We calculate the outward shift of the neighbours, defect formation energy and maximum shift of a host atom of 8 point defects in crystals that contain cadmium with PBEsol in Quantum ESPRESSO, and the following table reports the results.

\begin{tabular}{lrrrrr}
\hline
crystal & crystal structure & defect & mean outward shift of neighbours (Å) & defect formation energy (eV) & max. shift of a host atom (Å) \\
\hline
Cd3Se2S & P-3m1 & Se-on-S antisite, cell of 24 atoms & 0.05 & 0.156 & 0.050 \\
CdTe & wurtzite & Te vacancy, cell of 35 atoms & -0.36 & 1.730 & 1.308 \\
CdP2 & Pna2\_1 & P vacancy (site 1 of 2), cell of 23 atoms & -0.30 & 2.224 & 0.421 \\
Cd5Te4Se & R3m & Te vacancy (site 3 of 4), cell of 29 atoms & -0.42 & 2.493 & 0.893 \\
MgCdHgTe3 & Imm2 & Te vacancy (next to 2 Cd and 2 Mg), cell of 29 atoms & -0.18 & 2.663 & 0.895 \\
MgZn2CdO4 & Pm & Cd vacancy, cell of 31 atoms & 0.11 & 4.619 & 0.439 \\
ZnCdO2 & P3m1 & Cd vacancy (site 3 of 3), cell of 35 atoms & 0.09 & 4.900 & 0.183 \\
Mg2ZnCdO4 & P4/mmm & Mg vacancy, cell of 31 atoms & 0.17 & 5.652 & 0.180 \\
\hline
\end{tabular}

On the whole, the defect formation energy grows with the outward shift of the neighbours, although the trend admits exceptions. Compare the Se-on-S antisite in Cd3Se2S with the Te vacancy in Cd5Te4Se. The outward shift of the neighbours of the Se-on-S antisite in Cd3Se2S is larger (0.05 Å against -0.42 Å), while its defect formation energy is lower (0.156 eV against 2.493 eV). Among these crystals, the Mg vacancy in Mg2ZnCdO4 has the highest defect formation energy, 5.652 eV, and the Se-on-S antisite in Cd3Se2S the lowest, 0.156 eV. The 3 crystals that contain oxygen have a mean defect formation energy of 5.057 eV, the others one of 1.853 eV.